The table lists the effective electron mass, effective hole mass and band gap of 6 crystals of four elements, calculated with PBE in GPAW 26.7.0. The structures were relaxed beforehand with PBEsol.

```
crystal      structure  electron mass (mₑ)  hole mass (mₑ)  band gap (eV)
TiNbAlO6        P4_2nm                1.31             2.0          1.959
SiGeSn2O8         P2/m                0.23             1.4          1.510
AlB2PN2           P3m1                0.53             0.4          0.722
Zn5HgTe4Se2       P3m1                0.06             0.2          0.421
GePbTeS            R3m                0.15             0.1          0.459
Ga8SbAs6P         Pmm2                0.03             0.1          0.423
```

Band gap and effective electron mass tend to rise together, with a larger band gap mostly paired with a larger effective electron mass. One exception is SiGeSn2O8. Its band gap is larger than that of AlB2PN2, 1.510 eV against 0.722 eV, but its effective electron mass is smaller, 0.23 mₑ against 0.53 mₑ.